Calculations with MACE-MPA-0 in MACE were carried out for 11 crystals that contain bismuth. The table lists the resulting formation energy and maximum zone-centre phonon frequency without LO shift.

| crystal | formation energy (eV/atom) | max. phonon at Γ, no LO shift (cm⁻¹) |
|---|---|---|
| Lu2BiAs (P4/nmm) | -0.6946 | 219.3 |
| AlInBiP (R3m) | -0.1066 | 383.7 |
| LaScInBiO6 (Pm) | -2.4715 | 613.4 |
| Na2NbBiO6 (R3) | -1.9272 | 668.3 |
| AuBi2Sb2 (Aea2) | 0.0526 | 107.4 |
| Pd4Bi3Sb (P-6m2) | -0.3582 | 161.3 |
| Bi2SeO2 (I4/mmm) | -1.1026 | 417.4 |
| GeBiSbTe4 (C2/m) | -0.0374 | 142.5 |
| Ba2MnRuBi4 (I-4m2) | -0.2738 | 155.2 |
| YAl2BiO6 (P-3m1) | -2.7426 | 817.0 |
| NaBiO2 (C2/c) | -1.5167 | 439.4 |

The formation energy ranged from -2.7426 eV/atom for YAl2BiO6 to 0.0526 eV/atom for AuBi2Sb2. A higher formation energy mostly went together with a lower maximum zone-centre phonon frequency without LO shift. AlInBiP and Pd4Bi3Sb went against this trend. AlInBiP had the higher formation energy of the two (-0.1066 eV/atom against -0.3582 eV/atom), yet its maximum zone-centre phonon frequency without LO shift was higher: 383.7 cm⁻¹ against 161.3 cm⁻¹. Of the entries, 5 contain oxygen. Their mean formation energy was -1.9521 eV/atom, against -0.2363 eV/atom for the others.